For 8 crystals of space group R32, I give the basal-plane Drude plasma energy and density below. These are calculated values, obtained with PBEsol as implemented in the unnamed code. Mean atomic masses come from the chemical formulas and are not part of the computed results.

| crystal | basal-plane Drude plasma energy (eV) | density (g/cm³) | mean atomic mass (u) |
|---|---|---|---|
| Au5Pd | 7.8 | 18.219 | 182 |
| InAu5 | 7.4 | 17.312 | 183 |
| RhRu5 | 6.8 | 12.618 | 101 |
| InAg5 | 7.2 | 10.446 | 109 |
| InCu5 | 7.5 | 9.315 | 72 |
| Al5W | 4.2 | 5.819 | 53 |
| TaAl5 | 3.7 | 5.469 | 53 |
| TiAl5 | 4.6 | 3.165 | 30 |

Of all entries, Au5Pd shows the highest basal-plane Drude plasma energy, 7.8 eV. At the other end is TaAl5, with 3.7 eV. Crystals with a higher basal-plane Drude plasma energy mostly have a higher density as well, though not in every case. I note an exception in InCu5 and RhRu5. The basal-plane Drude plasma energy is 7.5 eV for InCu5 and 6.8 eV for RhRu5, and the density is 9.315 g/cm³ and 12.618 g/cm³, so the density of InCu5 is lower.